### Summary of surface energy, work function and density of states near the Fermi level across films with (100) faces that contain germanium

For 10 films with (100) faces that contain germanium, the table lists surface energy, work function and density of states near the Fermi level. These are calculated values, obtained with PBEsol in GPAW.

| crystal | crystal structure | film | surface energy (J/m²) | work function (eV) | DOS within 0.2 eV of the Fermi level (states/eV per atom) |
|---|---|---|---|---|---|
| Si3GeC2(100) | I-4m2 | 9.8 Å | 1.1 | 4.5 | 0.13 |
| HfGeTe(100) | P4/nmm | 7.7 Å | 1.3 | 4.4 | 0.30 |
| TiNiSiGe(100) | Pmn2_1 | 7.6 Å | 1.4 | 4.3 | 0.49 |
| PdPtGe2(100) | Pmn2_1 | 7.3 Å | 1.4 | 4.7 | 0.43 |
| TiGeSb(100) | P4/nmm | 9.2 Å | 1.5 | 4.3 | 0.73 |
| CeNi2Ge2(100) | I4/mmm | 6.1 Å | 1.7 | 3.9 | 1.88 |
| TaWGe4(100) | Cmmm | 4.7 Å | 1.8 | 4.5 | 0.77 |
| Ni4SiGe(100) | Pmn2_1 | 3.7 Å | 2.0 | 4.8 | 0.96 |
| Hf3Ge2(100) | P4/mbm | 3.5 Å | 2.4 | 4.0 | 1.41 |
| WSiGe(100) | P4/nmm | 9.8 Å | 2.5 | 4.8 | 0.55 |

Of all the crystals here, WSiGe(100) has the highest surface energy (2.5 J/m²) and Si3GeC2(100) the lowest (1.1 J/m²). The table suggests that the density of states near the Fermi level tends to be higher in crystals whose surface energy is higher, at least as a rule. There are exceptions, such as WSiGe(100) compared with CeNi2Ge2(100). The surface energy is higher for WSiGe(100), at 2.5 J/m² rather than 1.7 J/m², and yet the density of states near the Fermi level is lower, at 0.55 states/eV per atom rather than 1.88 states/eV per atom.